Calculations with PBE in CP2K 2026.2 provide the density of states near the Fermi level and surface energy of 9 films with (100) faces, which are given in the table below.

| crystal | crystal structure | film | DOS within 0.2 eV of the Fermi level (states/eV per atom) | surface energy (J/m²) |
|---|---|---|---|---|
| CsRb(100) | P4/mmm | 7.0 Å | 1.047 | 0.1 |
| PdPtSi2(100) | Pmn2_1 | 7.1 Å | 0.391 | 1.5 |
| PtSi(100) | Pnma | 11.3 Å | 0.285 | 1.5 |
| TiMo3N2(100) | Imm2 | 8.5 Å | 0.785 | 2.1 |
| Sr3Hg2(100) | P4/mbm | 4.6 Å | 0.730 | 0.5 |
| CoPdSi2(100) | P2_1 | 13.9 Å | 0.496 | 0.8 |
| ZrGe(100) | Pnma | 7.1 Å | 0.514 | 2.0 |
| NiRuGe2(100) | P2_1 | 4.7 Å | 0.505 | 1.3 |
| CoWP(100) | Pnma | 8.7 Å | 0.815 | 2.9 |

Knowing the surface energy of a crystal in this table does not allow a reliable estimate of its density of states near the Fermi level.